Entries: 6 fluorine-doped crystals. For each, change in volume per atom and maximum atomic spin moment as calculated with r2SCAN+rVV10 (unnamed code).

| crystal | crystal structure | defect | change in volume (%) | max. spin moment of an atom (μB) |
|---|---|---|---|---|
| CrIn2TeO8 | Cmmm | F-doped, cell of 24 atoms | 0.899 | 2.47 |
| Ni2SiO4 | spinel | F-doped, cell of 28 atoms | 1.972 | 1.69 |
| WMo3Te5S3 | Cm | F-doped, cell of 24 atoms | -0.553 | 0.67 |
| CrO3 | Ama2 | F-doped, cell of 32 atoms | 0.056 | 0.36 |
| CaCO3 | R-3c | F-doped, cell of 40 atoms | 0.335 | 0.27 |
| LuScAl2O6 | P-3m1 | F-doped, cell of 30 atoms | 1.092 | 0.16 |

Range of maximum atomic spin moment: from 0.16 μB for F-doped LuScAl2O6 to 2.47 μB for F-doped CrIn2TeO8. In this set, change in volume per atom does not follow maximum atomic spin moment in any clear way.